Bulk modulus, shear modulus and mean nearest-neighbour distance of crystals of space group Cm from calculation

Below are 11 crystals of space group Cm. For each one, tblite calculations at the GFN1-xTB level give the bulk modulus, shear modulus and mean nearest-neighbour distance shown.

| crystal | bulk modulus (GPa) | shear modulus (GPa) | mean nearest-neighbour distance (Å) |
|---|---|---|---|
| Si3PbC4 | 175.3 | 105.95 | 1.9582 |
| HfTaSi8C10 | 180.8 | 88.09 | 1.9408 |
| Al5AsP3N | 70.9 | 35.85 | 2.2400 |
| Al8SbP7 | 70.3 | 34.99 | 2.3937 |
| AlGa4As3P2 | 60.2 | 32.57 | 2.4309 |
| Al5As3P2 | 68.2 | 32.34 | 2.3898 |
| Ge3Sn | 67.8 | 28.93 | 2.5034 |
| Ga6SbAs5 | 55.9 | 28.16 | 2.5074 |
| Al2InAsP2 | 66.4 | 27.81 | 2.4081 |
| Al6SbAs4P | 69.0 | 27.76 | 2.3952 |
| GaIn3AsN3 | 65.5 | 14.36 | 2.1714 |

- Sort the table by mean nearest-neighbour distance, and the bulk modulus mostly decreases along it.
- Al6SbAs4P and GaIn3AsN3 go against the tendency. The mean nearest-neighbour distance of Al6SbAs4P is larger (2.3952 Å, compared with 2.1714 Å), and still its bulk modulus is higher: 69.0 GPa compared with 65.5 GPa.
- The mean nearest-neighbour distance is largest for Ga6SbAs5, at 2.5074 Å, and smallest for HfTaSi8C10, at 1.9408 Å.

Not every crystal here is known to exist. Calculations of this kind do not show which ones can be made.